For 17 point defects in crystals that contain silicon, the distance to the site's neighbours and change in volume per atom were calculated with PET-OMAD-S using UPET 0.3.1 and are given below.

| crystal | crystal structure | defect | mean distance to neighbours (Å) | change in volume (%) |
|---|---|---|---|---|
| NiSi | P2_13 | 12.5% In | 2.58 | 5.0 |
| PdPtSiGe | P2_1/m | Bi-doped, cell of 32 atoms | 2.83 | 2.7 |
| SrSi2 | P4_132 | 25% Ba | 3.32 | 2.2 |
| PdRuSi4 | R-3m | 6.25% As | 2.71 | 1.2 |
| Ti2Pd3Si2 | R3m | Hf-doped, cell of 28 atoms | 2.89 | 0.9 |
| Si3C | C2/m | B-doped, cell of 32 atoms | 1.67 | 0.6 |
| TaSiGe | P3_212 | 11.1% Al | 2.75 | 0.5 |
| Si11Sn | Cm | 4.55% Ga | 2.39 | 0.5 |
| TiSiGe | Fdd2 | Zn-doped, cell of 36 atoms | 2.72 | 0.5 |
| Si5Ge7Sn2 | R3m | Al-doped, cell of 42 atoms | 2.47 | 0.4 |
| WSi2 | I4/mmm | Li-doped, cell of 27 atoms | 2.62 | 0.2 |
| LaRu2Si2 | I4/mmm | Pt-doped, cell of 25 atoms | 2.44 | 0.0 |
| Si3Ge | R3m | 6.25% As, +4.5% biaxial strain in the (0001) plane | 2.50 | -0.1 |
| Si2GeC | Pmm2 | 12.5% P | 2.30 | -0.4 |
| CaIn2Si2 | P4mm | 12.5% Pb | 3.32 | -1.0 |
| BaPtSi3 | I4mm | Sr-doped, cell of 25 atoms | 3.32 | -1.1 |
| SiGeSn2 | P3m1 | 25% In | 2.76 | -1.3 |

No clear relation between the change in volume per atom and the distance to the site's neighbours is apparent in this table.